This table contains band gaps of 12 crystals of space group Pm that contain selenium, computed at the LAK level with VASP 6.6.1. The geometries used here were obtained from an earlier relaxation with r2SCAN. The mean atomic mass is derived from the chemical formula rather than from the calculations.

<table>
<tr><th>crystal</th><th>band gap (eV)</th><th>mean atomic mass (u)</th></tr>
<tr><td>Nb2Mo2Se5S</td><td>0.000</td><td>80.46</td></tr>
<tr><td>Nb2Mo2SeS5</td><td>0.000</td><td>61.70</td></tr>
<tr><td>Nb2Mo2Se3S3</td><td>0.000</td><td>71.08</td></tr>
<tr><td>MgZn5TeSe3S2</td><td>1.696</td><td>64.99</td></tr>
<tr><td>Zn6TeSe3S2</td><td>1.677</td><td>68.41</td></tr>
<tr><td>Cd4Te2SeS</td><td>0.752</td><td>101.98</td></tr>
<tr><td>TaNbSe5</td><td>0.000</td><td>95.53</td></tr>
<tr><td>AlInAg2Se4</td><td>0.000</td><td>84.18</td></tr>
<tr><td>Mg6TeSe3S2</td><td>2.756</td><td>47.87</td></tr>
<tr><td>Mg3Zn3TeSe3S2</td><td>2.079</td><td>58.14</td></tr>
<tr><td>Mg5ZnTeSe3S2</td><td>2.424</td><td>51.29</td></tr>
<tr><td>Mg3Zn5Se8</td><td>2.765</td><td>64.47</td></tr>
</table>

The 5 crystals that contain magnesium have a mean band gap of 2.344 eV, against 0.347 eV for the remaining crystals. Crystals with a larger band gap mostly have a lower mean atomic mass. One exception is given by Zn6TeSe3S2 and Nb2Mo2SeS5, with values of band gap of 1.677 eV and 0.000 eV and values of mean atomic mass of 68.41 u and 61.70 u. Here the crystal with the larger band gap, Zn6TeSe3S2, has the higher mean atomic mass.